Calculations with r2SCAN, performed in the unnamed code, yield the defect formation energy, maximum shift of a host atom and density of states near the Fermi level of the 11 hydrogen interstitials listed below.

| crystal | crystal structure | defect | defect formation energy (eV) | max. shift of a host atom (Å) | DOS within 0.4 eV of the Fermi level (states/eV per atom) |
|---|---|---|---|---|---|
| Zr6ZnSb2 | P-62m | H interstitial, cell of 28 atoms | -0.763 | 0.061 | 0.55 |
| Nb2CN | P3m1 | H interstitial, cell of 37 atoms | -0.634 | 0.123 | 0.53 |
| Co9Ge4B2 | I-42m | H interstitial, cell of 31 atoms | 0.136 | 0.152 | 0.48 |
| TiMo7N8 | P3m1 | H interstitial, cell of 33 atoms | 1.921 | 0.112 | 0.40 |
| Mg4Pd3 | R-3 | H interstitial, cell of 29 atoms | 0.040 | 0.114 | 0.34 |
| Sn4S5 | I4/m | H interstitial, cell of 37 atoms | -0.029 | 0.168 | 0.34 |
| TaNb2C3 | P2/m | H interstitial, cell of 25 atoms | 1.842 | 0.158 | 0.29 |
| GeC | Imm2 | H interstitial, cell of 31 atoms | -0.129 | 0.192 | 0.25 |
| CaB3C3 | R3m | H interstitial, cell of 29 atoms | 1.402 | 0.586 | 0.23 |
| In4Te3O3 | Cm | H interstitial, cell of 31 atoms | 0.258 | 0.513 | 0.18 |
| Si5Ge5Pb2 | P3m1 | H interstitial, cell of 37 atoms | 1.110 | 0.463 | 0.12 |

Of all crystals listed, the H interstitial in Zr6ZnSb2 has the highest density of states near the Fermi level (0.55 states/eV per atom) and the H interstitial in Si5Ge5Pb2 the lowest (0.12 states/eV per atom). Crystals with a higher density of states near the Fermi level tend to have a smaller maximum shift of a host atom. An exception is the H interstitial in Nb2CN compared with the H interstitial in TiMo7N8. Although the H interstitial in Nb2CN has the higher density of states near the Fermi level, 0.53 states/eV per atom against 0.40 states/eV per atom, its maximum shift of a host atom of 0.123 Å is larger than the 0.112 Å of the H interstitial in TiMo7N8. The tendency is also violated by the H interstitial in Co9Ge4B2 relative to the H interstitial in Mg4Pd3. With 0.48 states/eV per atom, the density of states near the Fermi level of the H interstitial in Co9Ge4B2 is higher than the 0.34 states/eV per atom of the H interstitial in Mg4Pd3, whereas the maximum shift of a host atom of the H interstitial in Co9Ge4B2 is larger, at 0.152 Å against 0.114 Å.

All defects considered are neutral. Their energies are given for exchange of atoms with the pure elements.